Using PBE+U as implemented in VASP, the net spin moment per atom and band gap on the k-point mesh were calculated for 19 crystals that contain oxygen. The results are shown below. A gap below 0.1 eV counts as zero.

```json
[
  {"crystal": "LiGdGeO4", "structure": "Pnma", "net moment per atom (μB)": 1.000, "gap on the k-point mesh (eV)": 3.65},
  {"crystal": "VCrPbO4", "structure": "Pnma", "net moment per atom (μB)": 0.714, "gap on the k-point mesh (eV)": 1.54},
  {"crystal": "Li3FeNi4O8", "structure": "C2/m", "net moment per atom (μB)": 0.688, "gap on the k-point mesh (eV)": 0.00},
  {"crystal": "VMnCdO4", "structure": "Cmcm", "net moment per atom (μB)": 0.571, "gap on the k-point mesh (eV)": 1.27},
  {"crystal": "MnPb2O3F", "structure": "P4/nmm", "net moment per atom (μB)": 0.571, "gap on the k-point mesh (eV)": 0.00},
  {"crystal": "NbCrO4", "structure": "I4_1md", "net moment per atom (μB)": 0.500, "gap on the k-point mesh (eV)": 2.10},
  {"crystal": "MgMn2Co2O8", "structure": "Imm2", "net moment per atom (μB)": 0.462, "gap on the k-point mesh (eV)": 1.33},
  {"crystal": "VFeSbO6", "structure": "P4_2nm", "net moment per atom (μB)": 0.444, "gap on the k-point mesh (eV)": 1.59},
  {"crystal": "Ca4Fe8NiO17", "structure": "P1", "net moment per atom (μB)": 0.400, "gap on the k-point mesh (eV)": 1.24},
  {"crystal": "V2Cu5O6", "structure": "P1", "net moment per atom (μB)": 0.231, "gap on the k-point mesh (eV)": 0.11},
  {"crystal": "FeNiGe2O6", "structure": "C2/c", "net moment per atom (μB)": 0.200, "gap on the k-point mesh (eV)": 1.60},
  {"crystal": "Li5Ti6FeO16", "structure": "Pm", "net moment per atom (μB)": 0.179, "gap on the k-point mesh (eV)": 2.23},
  {"crystal": "Ba4VRuO8", "structure": "P4/mmm", "net moment per atom (μB)": 0.000, "gap on the k-point mesh (eV)": 0.00},
  {"crystal": "Na2Co2Si2O7", "structure": "Ama2", "net moment per atom (μB)": 0.000, "gap on the k-point mesh (eV)": 2.95},
  {"crystal": "Ba2VCoO6", "structure": "P-3m1", "net moment per atom (μB)": 0.000, "gap on the k-point mesh (eV)": 2.08},
  {"crystal": "Li4VAg3O6", "structure": "R3", "net moment per atom (μB)": 0.000, "gap on the k-point mesh (eV)": 0.83},
  {"crystal": "RbVGe3O9", "structure": "P-6c2", "net moment per atom (μB)": 0.000, "gap on the k-point mesh (eV)": 1.79},
  {"crystal": "Ba4TaMnO8", "structure": "Cmmm", "net moment per atom (μB)": 0.000, "gap on the k-point mesh (eV)": 1.38},
  {"crystal": "Ca2NiIrO6", "structure": "P2_1/c", "net moment per atom (μB)": 0.000, "gap on the k-point mesh (eV)": 0.29}
]
```

Knowing the band gap on the k-point mesh of a crystal here tells us little about its net spin moment per atom. Look at NbCrO4 (band gap on the k-point mesh 2.10 eV, net spin moment per atom 0.500 μB) and Ba2VCoO6 (band gap on the k-point mesh 2.08 eV, net spin moment per atom 0.000 μB): close in the one, clearly apart in the other. Of the crystals in the table, 3 contain barium. Their mean net spin moment per atom is 0.000 μB, compared with 0.372 μB for all the others.